### Density, lattice parameter c and band gap for a set of crystals of space group I-42d that contain selenium

We consider 6 crystals of space group I-42d that contain selenium. Their density, lattice parameter c and band gap, given in the table, are results of PBE+D3(BJ) calculations carried out in CP2K. It should be kept in mind that the mean atomic mass follows from the formula alone and is not a computed result.

| crystal | mean atomic mass (u) | density (g/cm³) | c (Å) | band gap (eV) |
|---|---|---|---|---|
| InCuSe2 | 84.08 | 5.681 | 11.678 | 0.0 |
| TlCuSe2 | 106.47 | 6.864 | 11.861 | 0.0 |
| InAgSe2 | 95.16 | 5.673 | 11.918 | 0.0 |
| AlAgSe2 | 73.20 | 4.971 | 10.901 | 1.2 |
| KInSe2 | 77.97 | 4.075 | 8.841 | 1.3 |
| LiInSe2 | 69.93 | 4.526 | 11.772 | 1.6 |

The mean atomic mass and the band gap tend to move in opposite directions: where the mean atomic mass is higher, the band gap is mostly smaller. The tendency does not hold in every case. Compare KInSe2 and AlAgSe2: the former has the higher mean atomic mass (77.97 u against 73.20 u), but its band gap is larger (1.3 eV against 1.2 eV).